## Crystals that contain germanium and their densities of states near the Fermi level

We calculated the densities of states near the Fermi level of 8 crystals that contain germanium with PBE, using CP2K, and collected the results in the table. Before these calculations, the structures had been relaxed with a different method, PBEsol. You can get the mean atomic mass from the formula alone, without any calculation of the crystal.

```
crystal              DOS within 0.2 eV of the Fermi level (states/eV per atom)  mean atomic mass (u)
Si3Ge5C2 (R3m)                                                            0.12                 47.14
Pt2SiGe (P2_1/m)                                                          0.25                122.72
Ti2GeC (P6_3/mmc)                                                         0.39                 45.09
Zr2Ge2SnC (I-4m2)                                                         0.42                 76.40
Pt4SiGe (P-6m2)                                                           0.45                146.84
Y2Re4SiGeC2 (Amm2)                                                        0.46                104.74
Hf3Co3SiGe2 (P-62m)                                                       0.64                 98.40
Ti2Ga2GeSn (P4mm)                                                         0.64                 71.09
```

Sorting by density of states near the Fermi level does not sort the crystals by mean atomic mass in any clear way, so the two seem unrelated in this table.